### Crystals that contain niobium, band gaps

The table lists the band gaps of 9 crystals that contain niobium, calculated with G0W0@PBEsol in VASP 6.6.1. The geometries come from an earlier relaxation with PBE. Mean atomic masses are obtained from the formulas, independently of any calculation.

| crystal | structure | mean atomic mass (u) | band gap (eV) |
|---|---|---|---|
| NbTlC2 | P6_3mc | 80 | 0.4 |
| NbNO | I4_1md | 41 | 1.9 |
| LaNbPb2O6 | C2/m | 74 | 2.5 |
| YNbO4 | P-4m2 | 41 | 3.0 |
| ScNbO4 | P-4m2 | 34 | 3.1 |
| Ba2YNbO6 | Fm-3m | 55 | 4.5 |
| Sc2TaNbO8 | P2 | 41 | 5.4 |
| Li2TaNbO6 | Amm2 | 38 | 5.7 |
| LiNbO3 | R-3 | 30 | 5.8 |

In the table, LiNbO3 has the largest band gap, at 5.8 eV, and NbTlC2 has the smallest band gap, at 0.4 eV. Crystals with a higher mean atomic mass mostly have a smaller band gap. Compare Ba2YNbO6 with NbNO: the mean atomic mass is 55 u and 41 u, so Ba2YNbO6 has the higher mean atomic mass. The band gap of Ba2YNbO6 (4.5 eV) is nevertheless larger than that of NbNO (1.9 eV). Likewise, Sc2TaNbO8 has a higher mean atomic mass than ScNbO4 (41 u vs. 34 u) and nevertheless a larger band gap (5.4 eV vs. 3.1 eV).